### Values of maximum gap near the Fermi level and maximum atomic spin moment in point defects in crystals that contain magnesium

Below are calculated maximum gap near the Fermi level and maximum atomic spin moment for 7 point defects in crystals that contain magnesium. The values come from PBE0@PBE calculations run in GPAW. All calculations start from structures previously relaxed with r2SCAN.

```
crystal   crystal structure                               defect  max. gap near the Fermi level (eV)  max. spin moment of an atom (μB)
Mg2Zr3O8             P6_3mc  Mg-on-Zr antisite, cell of 26 atoms                                 3.1                             0.430
MgF2                 rutile          F vacancy, cell of 23 atoms                                 6.2                             0.038
SrMg2N2                P4mm     N interstitial, cell of 31 atoms                                 2.0                             0.146
Mg2SiO4               P-3m1            F-doped, cell of 42 atoms                                 3.6                             0.299
NaMgBO3                C2/c                               25% Ge                                 2.8                             0.147
MgZnO2                   Pm            N-doped, cell of 32 atoms                                 2.7                             0.244
MgZnSe2                P3m1           In-doped, cell of 36 atoms                                 1.9                             0.093
```

The maximum gap near the Fermi level ranges from 1.9 eV for In-doped MgZnSe2 to 6.2 eV for the F vacancy in MgF2. The maximum gap near the Fermi level does not follow the maximum atomic spin moment in any clear way.